This table covers 8 crystals that contain zirconium. Its columns show the shear modulus, Debye temperature and maximum zone-centre phonon frequency without LO shift. Each value is the result of a calculation with PET-MAD-S 1.6, done in UPET.

| crystal | structure | shear modulus (GPa) | elastic Debye temperature (K) | max. phonon at Γ, no LO shift (cm⁻¹) |
|---|---|---|---|---|
| ZrPd3Si3Ge | Pm | 39.05 | 305.7 | 343 |
| Zr2AlSb3 | P-4m2 | 51.15 | 315.7 | 269 |
| ZrWS2 | Pmm2 | 69.92 | 372.4 | 390 |
| ZrHf4N5 | I4/mmm | 131.80 | 474.8 | 510 |
| Zr2Hf3N5 | C2/m | 132.66 | 502.4 | 507 |
| Zr2TaSi3C6 | P3m1 | 72.01 | 511.6 | 843 |
| Zr4HfNbN6 | Cm | 119.45 | 547.5 | 516 |
| ZrHfC2 | P4/mmm | 166.06 | 585.9 | 528 |

Zr2TaSi3C6 has the highest maximum zone-centre phonon frequency without LO shift in the table, at 843 cm⁻¹. Zr2AlSb3 has the lowest, at 269 cm⁻¹. Sort the crystals by Debye temperature, and the maximum zone-centre phonon frequency without LO shift mostly climbs along with it. Zr2AlSb3 and ZrPd3Si3Ge go against the trend. The Debye temperature is 315.7 K for Zr2AlSb3 and 305.7 K for ZrPd3Si3Ge. But the maximum zone-centre phonon frequency without LO shift is 269 cm⁻¹ for Zr2AlSb3 and 343 cm⁻¹ for ZrPd3Si3Ge, so it is lower for Zr2AlSb3. Zr2Hf3N5 and Zr2TaSi3C6 have nearly the same Debye temperature, 502.4 K and 511.6 K. Their maximum zone-centre phonon frequency without LO shift differs clearly, though: 507 cm⁻¹ against 843 cm⁻¹.